## A survey of maximum gap near the Fermi level and change in volume per atom in point defects in crystals that contain cadmium

Listed below are 7 point defects in crystals that contain cadmium together with their maximum gap near the Fermi level and change in volume per atom, as calculated with PBE in SIESTA.

| crystal | crystal structure | defect | max. gap near the Fermi level (eV) | change in volume (%) |
|---|---|---|---|---|
| Cd3Se2S | R3 | As-doped, cell of 24 atoms | 0.58 | 0.992 |
| ZnCd3Se2S2 | Pm | 8.33% In, +1.2% biaxial strain in the (001) plane | 0.68 | 0.839 |
| CdS2 | Pa-3 | 12.5% Cl | 1.15 | 2.318 |
| Sr5CdO6 | Pmmm | Pb-doped, cell of 24 atoms | 1.56 | 0.444 |
| CdHClO | P6_3mc | F-doped, cell of 32 atoms | 2.26 | 3.009 |
| CaCdF4 | Pmmn | Sb-doped, cell of 24 atoms | 3.22 | 3.449 |
| CsCdF3 | cubic perovskite | Rb-doped, cell of 40 atoms | 3.34 | -0.457 |

No clear connection between the maximum gap near the Fermi level and the change in volume per atom emerges from these data. For the 3 crystals that contain sulfur, the maximum gap near the Fermi level averages 0.80 eV. The other crystals in the table average 2.59 eV.